Computed Debye temperature, bulk modulus and shear modulus in a set of crystals that contain antimony

Listed here are 7 crystals that contain antimony together with their Debye temperature, bulk modulus and shear modulus. The values were computed with PET-MAD-S 1.6 in UPET 0.3.1.

```
crystal            elastic Debye temperature (K)  bulk modulus (GPa)  shear modulus (GPa)
K2ZnCdSb2 (P-6m2)                         214.52                25.0                18.38
Ga2InSb3 (P3m1)                           223.82                45.0                24.95
AlIn5SbAs3PN (P1)                         266.21                64.2                29.97
Al2In3Sb2P3 (Cm)                          283.82                58.6                29.82
Ga3SbAs2 (P3m1)                           295.65                58.2                36.58
Al2GaBSb4 (Cm)                            303.65                60.1                36.71
Al5InSbAs5 (Pm)                           326.23                61.5                34.36
```

As a tendency, the crystals whose Debye temperature is higher also show a higher shear modulus. Al2In3Sb2P3 and AlIn5SbAs3PN do not follow the tendency. The Debye temperature is 283.82 K for Al2In3Sb2P3 and 266.21 K for AlIn5SbAs3PN, so higher for Al2In3Sb2P3, while the shear modulus of Al2In3Sb2P3 (29.82 GPa) is lower than that of AlIn5SbAs3PN (29.97 GPa).